Band gap and volume per atom of crystals that contain gallium

The following table gives the band gap and volume per atom for 8 crystals that contain gallium. The values are results of r2SCAN calculations run in the unnamed code.

| crystal | band gap (eV) | volume per atom (Å³) |
|---|---|---|
| GaAl3N4 (Cm) | 4.10 | 10.649 |
| Y2Ga9InN12 (P1) | 1.80 | 12.726 |
| Y2Sc2GaIn2N7 (Imm2) | 1.62 | 12.484 |
| AlGa2Sb3 (C222_1) | 0.87 | 29.055 |
| Y3Ga8 (Immm) | 0.00 | 19.883 |
| Ga4Sb2AsP (Cm) | 0.00 | 25.093 |
| Nb6AlGa (Pm-3) | 0.00 | 17.295 |
| SrGa2Ir3 (P6/mmm) | 0.00 | 17.699 |

The largest volume per atom in the table belongs to AlGa2Sb3 (29.055 Å³), whereas the smallest volume per atom is found for GaAl3N4 (10.649 Å³). The band gap and the volume per atom show a broad tendency to run in opposite directions. Crystals with a larger band gap mostly have a smaller volume per atom. Against this tendency, AlGa2Sb3 has a larger band gap than Nb6AlGa (0.87 eV and 0.00 eV) but a larger volume per atom (29.055 Å³ and 17.295 Å³).